For 12 zinc-doped crystals, the maximum atomic spin moment and change in volume per atom were calculated with r2SCAN using the unnamed code, and the results are given in the following table.

| crystal | crystal structure | defect | max. spin moment of an atom (μB) | change in volume (%) |
|---|---|---|---|---|
| Fe | fcc | Zn-doped, cell of 27 atoms | 2.9 | 0.00 |
| MnAl2FeRh4 | P4/mmm | Zn-doped, cell of 32 atoms | 3.9 | 0.19 |
| SiO2 | P4_12_12 | Zn-doped, cell of 24 atoms | 0.4 | 0.35 |
| Ti2VPt | Heusler | Zn-doped, cell of 32 atoms | 1.9 | 0.42 |
| MnFeNi6 | Fm-3m | Zn-doped, cell of 32 atoms | 3.5 | 0.76 |
| MnNi | CsCl type | Zn-doped, cell of 32 atoms | 3.9 | 0.85 |
| GeO2 | P3_121 | Zn-doped, cell of 27 atoms | 0.5 | 1.12 |
| Al2O3 | Pbcn | Zn-doped, cell of 40 atoms | 0.2 | 1.19 |
| AlGaO3 | R32 | Zn-doped, cell of 40 atoms | 0.1 | 1.26 |
| Sr2NbAlO6 | Fm-3m | Zn-doped, cell of 40 atoms | 0.2 | 1.45 |
| Li2S | antifluorite | Zn-doped, cell of 48 atoms | 0.2 | 1.51 |
| LiSiBO4 | I-4 | Zn-doped, cell of 35 atoms | 0.1 | 5.75 |

The change in volume per atom and the maximum atomic spin moment generally moved in opposite directions: a larger change in volume per atom mostly went with a smaller maximum atomic spin moment. One exception was Zn-doped MnNi, whose change in volume per atom of 0.85 % was larger than the 0.35 % of Zn-doped SiO2, while its maximum atomic spin moment, 3.9 μB, was larger than that of Zn-doped SiO2, 0.4 μB. The change in volume per atom ranged from 0.00 % for Zn-doped Fe to 5.75 % for Zn-doped LiSiBO4.